Results for films with (010) faces: ionisation energy, electron affinity and band gap

This table holds calculated ionisation energy, electron affinity and band gap for 11 films with (010) faces, obtained with PBE in VASP. The structures had been relaxed beforehand with PBEsol.

```
crystal,crystal structure,film,ionisation energy (eV),electron affinity (eV),band gap (eV)
NaLiS2(010),C2/m,6.9 Å,4.52,3.6,0.94
Ge2PNO(010),Cc,12.4 Å,5.64,4.3,1.33
AlGa2Sb2As(010),Imm2,8.5 Å,4.64,4.0,0.65
Au2O3(010),Fdd2,9.6 Å,6.49,6.3,0.23
RbBSe3(010),P2_1/c,18.4 Å,3.75,2.1,1.65
Y2HfSiO7(010),Cm,13.8 Å,5.59,1.7,3.90
HfO2(010),P2_1/c,7.8 Å,3.72,1.9,1.83
ScGe2SbTe5(010),Cm,11.9 Å,4.67,3.9,0.81
MgZnCdO3(010),Cm,10.0 Å,5.65,4.3,1.31
Ga2Se3(010),Cc,11.7 Å,5.36,4.0,1.32
Al5InP6(010),Cm,5.9 Å,5.64,5.1,0.52
```

As a tendency, crystals with a larger electron affinity showed a smaller band gap. One exception was Ge2PNO(010): its electron affinity was larger than that of ScGe2SbTe5(010) (4.3 eV against 3.9 eV), yet its band gap was larger (1.33 eV against 0.81 eV). MgZnCdO3(010) and AlGa2Sb2As(010) likewise departed from the tendency. With 4.3 eV, MgZnCdO3(010) had a larger electron affinity than AlGa2Sb2As(010), which had 4.0 eV, but the band gap of MgZnCdO3(010) (1.31 eV) was larger than that of AlGa2Sb2As(010) (0.65 eV). The band gap ranged from 0.23 eV for Au2O3(010) to 3.90 eV for Y2HfSiO7(010).